**Crystals of two elements: densities of states near the Fermi level**

For 9 crystals of two elements, densities of states near the Fermi level were calculated with LDA using GPAW. The results are listed below. The mean atomic mass needs no calculation. It is fixed by the formula.

```
crystal	DOS within 0.2 eV of the Fermi level (states/eV per atom)	mean atomic mass (u)
TaW (Fd-3m)	0.661	182.39
LuRu (CsCl type)	1.030	138.02
WMo7 (P2/m)	0.632	106.94
BaGe (Cmcm)	0.321	104.98
Co2Pd (CdI2 type)	0.856	74.76
AlNi2 (P-3m1)	0.519	48.12
Mg3Cd (Cu3Au type)	0.404	46.33
VN (rock salt)	0.799	32.47
Mg3Sc (Cu3Au type)	0.895	29.47
```

The highest density of states near the Fermi level in the table belongs to LuRu at 1.030 states/eV per atom, the lowest to BaGe at 0.321 states/eV per atom. Across these crystals, density of states near the Fermi level and mean atomic mass vary without a clear connection.